# Table of maximum atomic spin moment and Fermi velocity for crystals that contain manganese

Below are 8 crystals that contain manganese. The maximum atomic spin moment and Fermi velocity in the table come from LDA calculations run in Quantum ESPRESSO.

```
crystal,structure,max. spin moment of an atom (μB),mean Fermi velocity (×10⁵ m/s)
MnAl,CsCl type,1.7,2.692
MnAs,NiAs type,2.0,3.176
MnRh,CsCl type,3.2,4.321
MnZnTe2,R3m,4.0,2.229
MnHgSeS,R3m,3.8,2.603
MnCo3,Cu3Au type,1.7,2.905
MnCoAgSn,F-43m,3.3,3.601
Mn3Co,Cmmm,1.5,2.130
```

Sorting by maximum atomic spin moment does not put the Fermi velocity in any recognizable order. The extremes of the Fermi velocity are MnRh at 4.321 ×10⁵ m/s and Mn3Co at 2.130 ×10⁵ m/s.